### Crystals of space group Pbam compared by minimum direct gap, lattice parameter c and formation energy

The table lists the minimum direct gap, lattice parameter c and formation energy of 10 crystals of space group Pbam, calculated with r2SCAN in the unnamed plane-wave code.

```
crystal    minimum direct gap (eV)  c (Å)  formation energy (eV/atom)
Mg2SnO4                        3.7  3.069                       −2.47
Nb2Pd3S8                       1.0  3.463                       −0.85
Ca2SnO4                        3.5  3.266                       −2.73
Nb2Se5                         0.3  4.110                       −0.56
Ca2PtO4                        1.8  3.226                       −2.21
Cd2SiO4                        1.7  2.906                       −1.87
Nb2O5                          3.1  3.546                       −2.80
Ta2O5                          3.6  3.564                       −2.97
Nb2Pd3Te8                      0.4  3.838                       −0.49
Nb2S5                          0.6  3.982                       −0.81
```

- Where the minimum direct gap is larger, the formation energy tends to be lower.
- The trend fails for Mg2SnO4 against Nb2O5. With the larger minimum direct gap (3.7 eV against 3.1 eV), Mg2SnO4 has the higher formation energy (−2.47 eV/atom against −2.80 eV/atom).
- The formation energy ranges from −2.97 eV/atom for Ta2O5 to −0.49 eV/atom for Nb2Pd3Te8.
- Replacing one element by the next in its group raises the formation energy each time: Nb2O5 −2.80 eV/atom, Nb2S5 −0.81 eV/atom, Nb2Se5 −0.56 eV/atom.
- Mean formation energy: −2.51 eV/atom for the 6 crystals that contain oxygen, −0.68 eV/atom for the rest.